### Crystals of space group Pm-3m compared by lattice parameter a and minimum optical phonon frequency

I run WC calculations in SIESTA for 6 crystals of space group Pm-3m, and the table shows the resulting lattice parameter a and minimum optical phonon frequency. I include the mean atomic mass for comparison, but it comes straight from the formula, not from the calculations.

```
crystal  a (Å)  mean atomic mass (u)  min. optical phonon at Γ (cm⁻¹)
SnPb3O    5.03                 151.3                               34
Ba3SnO    5.41                 109.3                               44
LaRh3B    4.25                  91.7                               82
LaSc3N    4.61                  57.6                              119
LaSc3B    4.81                  56.9                               59
Sc3TiN4   4.40                  29.8                              239
```

On the whole, the minimum optical phonon frequency falls as the mean atomic mass rises: where the mean atomic mass is higher, the minimum optical phonon frequency tends to be lower. LaRh3B and LaSc3B go against this: LaRh3B has the higher mean atomic mass (91.7 u against 56.9 u), yet its minimum optical phonon frequency is higher, 82 cm⁻¹ against 59 cm⁻¹. Sc3TiN4 has the highest minimum optical phonon frequency in the table, 239 cm⁻¹, and SnPb3O the lowest, 34 cm⁻¹.